Calculated band gap and mean nearest-neighbour distance of crystals that contain selenium

The table below lists the calculated band gap and mean nearest-neighbour distance of 16 crystals that contain selenium, obtained with r2SCAN+rVV10 in VASP. Mean atomic masses need no calculation of this kind, since they follow from the formula.

```
crystal      structure  mean atomic mass (u)  band gap (eV)  mean nearest-neighbour distance (Å)
W2Se3S          P2_1/m                   106           1.08                               2.4669
Li4SeS3           P3m1                    25           1.02                               2.4049
Sn4SeS3             P1                    81           0.99                               2.6301
WMoSeS3             Pm                    76           0.97                               2.4257
Cd5Te3Se2        I-4m2                   110           0.95                               2.7424
PbSe            P4/nmm                   143           0.46                               2.9723
HfSe2         P4_2/nmc                   112           0.44                               2.6415
NiSe2             Pbca                    72           0.00                               2.4407
Sn2SeS            Pmm2                    87           0.00                               2.8311
CrSe2             Pa-3                    70           0.00                               2.5160
HfWSe2S2          P3m1                    97           0.00                               2.5397
TiSn3Se7S           Pm                    82           0.00                               2.6210
RuSe4             C2/m                    83           0.00                               2.4268
Hg3Te2Se          P3m1                   156           0.00                               2.7488
SnSe       zinc blende                    99           0.00                               2.8942
Hg4SeS3          P-43m                   122           0.00                               2.5764
```

Mean atomic mass and mean nearest-neighbour distance tend to move together here, a higher mean atomic mass mostly coming with a larger mean nearest-neighbour distance. Compare Hg4SeS3 with Sn2SeS. With 122 u against 87 u, Hg4SeS3 has the higher mean atomic mass, and still its mean nearest-neighbour distance is smaller: 2.5764 Å against 2.8311 Å. Of all entries, PbSe shows the largest mean nearest-neighbour distance (2.9723 Å), while Li4SeS3 shows the smallest (2.4049 Å).